A comparison of transverse speed of sound, lattice parameter a, Poisson's ratio and bulk modulus in crystals with the bcc structure

For this report, 6 crystals with the bcc structure were studied. Their transverse speed of sound, lattice parameter a, Poisson's ratio and bulk modulus, as calculated with r2SCAN in the unnamed plane-wave code, are shown in the table.

| crystal | transverse speed of sound (km/s) | a (Å) | Poisson's ratio | bulk modulus (GPa) |
|---|---|---|---|---|
| Sb | 1.78 | 3.776 | 0.34 | 64.9 |
| Ta | 2.04 | 3.305 | 0.35 | 202.1 |
| V | 2.16 | 2.983 | 0.43 | 194.7 |
| W | 2.87 | 3.169 | 0.29 | 320.3 |
| Mo | 3.52 | 3.151 | 0.30 | 272.4 |
| Cr | 4.30 | 2.829 | 0.28 | 279.3 |

Among these crystals, the lattice parameter a is largest for Sb (3.776 Å) and smallest for Cr (2.829 Å). When the crystals are compared, those with a higher transverse speed of sound usually show a smaller lattice parameter a, though there may be exceptions. W departs from this tendency: its transverse speed of sound is higher than that of V (2.87 km/s against 2.16 km/s), yet its lattice parameter a is larger (3.169 Å against 2.983 Å).